## Volume per atom and formation energy, crystals of space group P4/mmm that contain silicon

Calculated with PBE in Quantum ESPRESSO: volume per atom and formation energy for 6 crystals of space group P4/mmm that contain silicon. Mean atomic mass is not a calculated result. It follows from the formula.

```
crystal     mean atomic mass (u)  volume per atom (Å³)  formation energy (eV/atom)
PdRuSi4                    53.30                 15.71                     -0.2698
Ni3PtSi8                   49.65                 14.21                     -0.3471
Co2PdRuSi8                 45.84                 14.18                     -0.3562
CoNi3Si8                   38.31                 13.19                     -0.3917
Co2NiRuSi8                 41.86                 13.47                     -0.3928
Co2PtRuSi8                 53.22                 14.20                     -0.4086
```

Crystals with a higher mean atomic mass mostly have a larger volume per atom, with some exceptions. Co2PtRuSi8 and Ni3PtSi8 go against this: Co2PtRuSi8 has the higher mean atomic mass (53.22 u against 49.65 u) but the smaller volume per atom (14.20 Å³ against 14.21 Å³). PdRuSi4 has the largest volume per atom at 15.71 Å³. CoNi3Si8 has the smallest volume per atom at 13.19 Å³.

Volumes from PBE are usually slightly too large, which makes densities slightly too low.